This table collects calculated ionisation energy, electron affinity and minimum direct gap for 7 films with (11-20) faces that contain nitrogen, obtained with revPBE in SIESTA 5.4.2. The structures were not relaxed with the method used here but with PBEsol.

```
crystal	crystal structure	film	ionisation energy (eV)	electron affinity (eV)	minimum direct gap (eV)
In2AsN(11-20)	P3m1	5.8 Å	4.703	4.2	0.7
B2PN(11-20)	P3m1	5.8 Å	5.088	4.2	1.1
Hf2SN2(11-20)	P6_3/mmc	7.1 Å	5.873	4.0	1.9
ScAlInN3(11-20)	P3m1	6.2 Å	4.116	3.7	0.4
GaAlN2(11-20)	P3m1	6.3 Å	5.653	3.2	2.4
GaAl3N4(11-20)	P3m1	7.8 Å	5.471	2.9	2.6
ScAlN2(11-20)	P3m1	6.7 Å	4.025	1.6	2.5
```

The largest minimum direct gap in the table belongs to GaAl3N4(11-20), at 2.6 eV, and the smallest to ScAlInN3(11-20), at 0.4 eV. The minimum direct gap tends to fall as the electron affinity rises across the table. An exception appears when B2PN(11-20) is compared with ScAlInN3(11-20). With an electron affinity of 4.2 eV against 3.7 eV, B2PN(11-20) has the larger electron affinity, while its minimum direct gap (1.1 eV) is larger than that of ScAlInN3(11-20) (0.4 eV).